For 11 films that contain platinum I calculated the ionisation energy, electron affinity and surface energy with PBE, using VASP. The results are in the table.

```
crystal	crystal structure	film	ionisation energy (eV)	electron affinity (eV)	surface energy (J/m²)
PdPtF8(100)	C2	6.7 Å	8.6	8.6	0.363
PtF4(110)	Fdd2	6.8 Å	8.4	8.3	0.553
PtSnSe4(110)	Imma	10.9 Å	5.5	5.1	0.376
PtSb2(001)	Pa-3	13.1 Å	4.6	4.5	0.705
PtTe2(10-10)	CdI2 type	3.5 Å	4.8	4.4	0.250
PtBiTe(001)	P2_13	6.8 Å	4.5	4.3	0.404
Ti3Pt3SiGe2(100)	I-4m2	8.4 Å	4.3	4.2	1.939
TiPtGe(110)	half-Heusler	4.2 Å	4.3	4.2	1.717
TiPtSi(110)	half-Heusler	8.3 Å	4.2	4.1	2.053
TiPtSi2(100)	Pmn2_1	3.6 Å	3.9	3.8	1.419
LuScPt2Bi2(11-20)	R3m	4.7 Å	3.7	3.6	0.914
```

Of all the crystals in the table, PdPtF8(100) came out with the largest electron affinity, 8.6 eV, while LuScPt2Bi2(11-20) came out with the smallest electron affinity, 3.6 eV. Crystals with a larger electron affinity mostly had a higher ionisation energy as well. One exception was PtSb2(001): its electron affinity was larger than that of PtTe2(10-10) (4.5 eV against 4.4 eV), yet its ionisation energy was lower (4.6 eV against 4.8 eV).